### Shear modulus, density and elastic constant C11 for crystals that contain zinc

The table lists shear modulus, density and elastic constant C11 for 11 crystals that contain zinc, calculated with r2SCAN in the unnamed plane-wave code.

```
crystal             shear modulus (GPa)  density (g/cm³)  C11 (GPa)
ZnWN2 (P6_3/mmc)                    126             11.7      582.2
ZrZnN2 (P3m1)                        89              6.2      364.3
ZnGa2O4 (spinel)                     87              6.2      271.4
Zn6SnO8 (Fm-3m)                      63              6.6      214.6
Zn3Au (Cu3Au type)                   24             11.0      146.8
TiZn3 (Cu3Au type)                   46              6.9      136.9
TiZnCu2S4 (I-42m)                    24              4.1      107.3
ZnAlSbSe (R3m)                       30              4.6       99.6
ZnTe (R3m)                           25              5.6       85.6
ZnGeSb2 (I-42d)                      32              5.6       82.5
Zn3Sb2P4 (P-43m)                      5              4.4       80.0
```

Of the crystals listed, ZnWN2 has the highest density and TiZnCu2S4 the lowest. The table shows a tendency toward a higher elastic constant C11 in crystals with a higher density. One exception: Zn3Au, with density 11.0 g/cm³, has an elastic constant C11 of 146.8 GPa, while ZrZnN2, with density 6.2 g/cm³, has 364.3 GPa. So Zn3Au has the higher density but its elastic constant C11 is lower. The mean density is 4.9 g/cm³ among the 3 crystals that contain antimony and 7.3 g/cm³ among the others.